Below are 14 crystals that contain tantalum with their densities of states near the Fermi level. We computed them with LDA, using Quantum ESPRESSO. Geometries were taken from an earlier relaxation with r2SCAN. The mean atomic mass is not a calculated result. It follows from the formula.

| crystal | structure | mean atomic mass (u) | DOS within 0.2 eV of the Fermi level (states/eV per atom) |
|---|---|---|---|
| TaW2Mo2 | C2/m | 148.1 | 0.449 |
| Ta2Mo3 | I4/mmm | 129.9 | 0.545 |
| TaRu2 | P6_422 | 127.7 | 1.222 |
| HfTa3Si2Ge2 | Pm | 115.3 | 0.549 |
| TaSi | Cmmm | 104.5 | 0.419 |
| Ta2WN3 | P-6 | 98.0 | 0.385 |
| Ti2Ta | Cmcm | 92.2 | 1.348 |
| ZrTa3Al2C2 | P3m1 | 89.0 | 0.349 |
| BaTaAsO2 | P4/mmm | 85.0 | 0.216 |
| TaMoN2 | Pmma | 76.2 | 0.459 |
| TaNbN2 | Pmma | 75.5 | 0.193 |
| Ta2Nb2CN3 | Cm | 75.2 | 0.327 |
| TaNbCN | R-3m | 75.0 | 0.279 |
| TiTaC2 | Pmmn | 63.2 | 0.305 |

In most cases, the crystal with the higher density of states near the Fermi level also has the higher mean atomic mass. Compare Ti2Ta and TaW2Mo2. Ti2Ta has a higher density of states near the Fermi level (1.348 states/eV per atom, against 0.449 states/eV per atom for TaW2Mo2), but a lower mean atomic mass (92.2 u, against 148.1 u). Across the table, the density of states near the Fermi level ranges from 0.193 states/eV per atom for TaNbN2 to 1.348 states/eV per atom for Ti2Ta.